Below are the calculated density and density of states near the Fermi level of 7 crystals of space group R3m that contain tin. The calculations used WC as implemented in SIESTA 5.4.2. The calculations describe the crystals as given, but they cannot show whether each one can be made, and some have so far existed only on paper.

| crystal | density (g/cm³) | DOS within 0.2 eV of the Fermi level (states/eV per atom) |
|---|---|---|
| SiGe6Sn | 4.931 | 0.0 |
| Si4Ge2SnC3 | 4.407 | 0.1 |
| ZnSnTeC | 6.159 | 0.1 |
| GeSn2C | 5.938 | 0.2 |
| NiCu4AgSn2 | 9.484 | 0.3 |
| Ag3Pd3Sn2 | 10.767 | 0.3 |
| Ni3Cu3Sn2 | 9.401 | 0.5 |

In density, the table spans from Si4Ge2SnC3, at 4.407 g/cm³, up to Ag3Pd3Sn2, at 10.767 g/cm³. On the whole, density and density of states near the Fermi level rise together in this table: where the density is higher, the density of states near the Fermi level is mostly higher too.

The comparison of Ag3Pd3Sn2 with Ni3Cu3Sn2 runs against the tendency: the density of Ag3Pd3Sn2 is higher (10.767 g/cm³ against 9.401 g/cm³), whereas its density of states near the Fermi level is lower (0.3 states/eV per atom against 0.5 states/eV per atom). The mean density is 5.092 g/cm³ for the 3 crystals that contain germanium and 8.953 g/cm³ for all other entries.